Calculations with WC in PySCF were made for 6 films with (001) faces, and the ionisation energy, band gap and electron affinity obtained from them are listed below. The atomic positions and cells had been relaxed with PBEsol before the present calculations were made.

```
crystal           crystal structure                     film  ionisation energy (eV)  band gap (eV)  electron affinity (eV)
BaSe(001)                 rock salt                    9.9 Å                     4.3           1.91                    2.38
PbTe(001)                 rock salt                    9.7 Å                     4.5           0.71                    3.80
Rh4SbAs3Te4(001)                  –  12 Å, Sb at the surface                     4.9           0.21                    4.65
CsKH2(001)                        –  11 Å, Cs at the surface                     1.9           1.46                    0.40
SnTe(001)                 rock salt                    9.4 Å                     4.2           0.22                    3.98
KH(001)                           –   11 Å, K at the surface                     4.0           3.31                    0.70
```

Crystals with a larger band gap tended to have a smaller electron affinity. One exception was BaSe(001): its band gap was larger than that of CsKH2(001) (1.91 eV against 1.46 eV), yet its electron affinity, 2.38 eV, was larger than the 0.40 eV of CsKH2(001).

The 3 crystals that contain tellurium had a mean electron affinity of 4.14 eV, the others one of 1.16 eV. The values of the electron affinity spanned the range between CsKH2(001), with 0.40 eV, and Rh4SbAs3Te4(001), with 4.65 eV.